**Calculated volume per atom and density of crystals that contain oxygen**

In the table that follows, each of 14 crystals that contain oxygen is listed with its volume per atom and density, as calculated in VASP 6.6.1 with PBE.

| crystal | structure | volume per atom (Å³) | density (g/cm³) |
|---|---|---|---|
| Sr2AlO | P-3m1 | 24.68 | 3.67 |
| Pb2O | P6/mmm | 23.70 | 10.05 |
| La3YO2 | P4/mmm | 22.35 | 6.66 |
| La2Hf2O | P4/mmm | 22.22 | 9.73 |
| Cd3O | P6_3/mcm | 19.30 | 7.60 |
| SnO | rock salt | 16.67 | 6.71 |
| Hf3Si2O | P-6m2 | 16.55 | 10.16 |
| MgCd2O3 | P4mm | 16.11 | 5.10 |
| Hf2TaO3 | R-3m | 15.49 | 10.47 |
| Cu6O | Fm-3m | 14.91 | 6.32 |
| AuBiO3 | P6_3/mmc | 14.71 | 10.25 |
| KCdCO3F | P-6m2 | 14.71 | 3.72 |
| Mg2ZnO3 | P-62m | 10.07 | 4.45 |
| TiO2 | fluorite | 9.41 | 4.70 |

The volume per atom ranges from 9.41 Å³ for TiO2 up to 24.68 Å³ for Sr2AlO. In this set of crystals, knowing the density tells us little about the volume per atom. The relation we need is simple. Density is the mean atomic mass divided by the volume per atom, and when these are expressed in u and Å³, the factor 1.6605 converts the quotient into g/cm³. Compare Sr2AlO and KCdCO3F. Their density is almost equal (3.67 g/cm³ and 3.72 g/cm³), while the volume per atom is 24.68 Å³ for the first and 14.71 Å³ for the second.